### Sheets that contain tin and their calculated electron affinity and band gap

The table below lists the electron affinity and band gap of 11 sheets that contain tin. All values were calculated with LDA in VASP. We did not relax the structures again. They had already been relaxed with PBEsol.

| crystal | electron affinity (eV) | band gap (eV) |
|---|---|---|
| PtSnS4 | 5.1 | 1.1 |
| HfSnS4 | 6.5 | 0.2 |
| SnPHO3 | 2.3 | 4.0 |
| SnPHS3 | 3.9 | 2.0 |
| GeSnSe4 | 5.8 | 0.2 |
| Sn3Se4S2 | 5.5 | 0.8 |
| SnO | 3.2 | 2.4 |
| SnPHSe3 | 4.1 | 1.3 |
| ZrHf2SnS8 | 5.8 | 0.8 |
| HfSn3Se6S2 | 6.1 | 0.2 |
| GeSn2Se4S2 | 5.7 | 0.4 |

Looking down the table, one sees that the band gap mostly runs opposite to the electron affinity: crystals with a larger electron affinity usually have a smaller band gap. The trend does not hold for ZrHf2SnS8 and GeSn2Se4S2. Although ZrHf2SnS8 has the larger electron affinity of the two (5.8 eV against 5.7 eV), its band gap is larger than that of GeSn2Se4S2 (0.8 eV against 0.4 eV). The largest electron affinity in the table belongs to HfSnS4, with 6.5 eV, and the smallest electron affinity to SnPHO3, with 2.3 eV.